## Table of band gap, electron affinity and ionisation energy for films with (010) faces

Listed below are 12 films with (010) faces and their band gap, electron affinity and ionisation energy, each computed in VASP with LDA. Prior to these calculations, the structures had been relaxed using r2SCAN.

```
crystal	crystal structure	film	band gap (eV)	electron affinity (eV)	ionisation energy (eV)
Na3In2CoO6(010)	C2/m	4.7 Å	0.3	3.6	3.8
HgP4(010)	P2_1/c	10.4 Å	0.4	4.7	5.1
Ge2TeSe(010)	Cm	10.1 Å	0.8	4.4	5.1
CaH2(010)	Pnma	5.3 Å	3.2	1.6	4.7
NaCdSb(010)	Pnma	9.4 Å	0.2	3.7	4.0
HfSnO4(010)	Pnc2	9.8 Å	2.3	5.6	7.9
InAgS2(010)	Pna2_1	12.3 Å	1.0	5.0	6.0
RbK2Cl3(010)	Immm	12.7 Å	4.7	1.7	6.3
Na5LiC6(010)	Imm2	12.1 Å	3.3	1.6	4.9
Ag2S3(010)	Fdd2	12.3 Å	1.3	4.3	5.5
Au2O3(010)	Fdd2	12.8 Å	0.2	6.6	6.9
AlGa2As3(010)	Cmc2_1	10.4 Å	1.1	4.1	5.2
```

In general, the electron affinity is larger where the ionisation energy is higher. This does not hold for RbK2Cl3(010) compared with HgP4(010). With a higher ionisation energy, 6.3 eV versus 5.1 eV, RbK2Cl3(010) nonetheless has a smaller electron affinity, 1.7 eV versus 4.7 eV. The mean ionisation energy is 4.2 eV among the 3 crystals that contain sodium and 5.9 eV among those that do not. The ionisation energies range from 3.8 eV for Na3In2CoO6(010) to 7.9 eV for HfSnO4(010).